This table brings together 8 films that contain calcium and reports their work function and mean nearest-neighbour distance, which we compute with PBE in VASP.

```
crystal          crystal structure                    film  work function (eV)  mean nearest-neighbour distance (Å)
CaCo2As2(100)               I4/mmm                   4.0 Å                4.61                                2.329
CaZn2Si2(100)                 Imm2                   6.1 Å                3.83                                2.611
CaMnBi2(100)                P4/nmm                   9.1 Å                3.64                                2.900
SrCaSi4(11-20)                   –  8 Å, Sr at the surface                3.33                                2.641
Ca2Sn(001)                    Pnma                  19.2 Å                3.24                                3.224
CaMg(100)                     Cmmm                   3.9 Å                3.01                                3.340
CaAg(100)                     Cmcm                   8.2 Å                2.91                                2.987
BaSr2CaMg4(010)                  –  8 Å, Ca at the surface                2.59                                3.276
```

- Of all entries, CaMg(100) shows the largest mean nearest-neighbour distance (3.340 Å), while CaCo2As2(100) shows the smallest (2.329 Å).
- On the whole, the work function falls as the mean nearest-neighbour distance rises: where the mean nearest-neighbour distance is larger, the work function is mostly smaller.
- One exception involves CaMnBi2(100) and SrCaSi4(11-20). Although CaMnBi2(100) has the larger mean nearest-neighbour distance, with 2.900 Å against 2.641 Å, its work function of 3.64 eV is larger than that of SrCaSi4(11-20), 3.33 eV.